The following table contains the calculated static permittivity and Young's modulus for 9 crystals that contain oxygen. All values were obtained with PBEsol in the unnamed code.

\begin{tabular}{lrr}
\hline
crystal & static relative permittivity & Young's modulus (GPa) \\
\hline
ScZnAlO4 (Imma) & 13.0 & 221 \\
NbAlO4 (C2/m) & 12.9 & 205 \\
TaV3O10 (P1) & 37.8 & 166 \\
BaSr5O6 (P-62m) & 16.5 & 112 \\
Ba4SrO5 (I4/m) & 89.5 & 102 \\
LaY2Cu3O6 (C2/m) & 11.9 & 89 \\
SiO2 (C222\_1) & 4.0 & 52 \\
CaZnO2 (R3m) & 10.1 & 47 \\
BeTeO4 (I-4) & 5.6 & 41 \\
\hline
\end{tabular}

With 89.5, Ba4SrO5 showed the highest static permittivity of all entries. At the other end, the static permittivity of SiO2 was 4.0. Crystals with a higher static permittivity generally had a higher Young's modulus, although the trend was not strict. For Ba4SrO5 and ScZnAlO4, the relation was reversed: Ba4SrO5 had the higher static permittivity (89.5, compared with 13.0), yet its Young's modulus (102 GPa) was lower than that of ScZnAlO4 (221 GPa).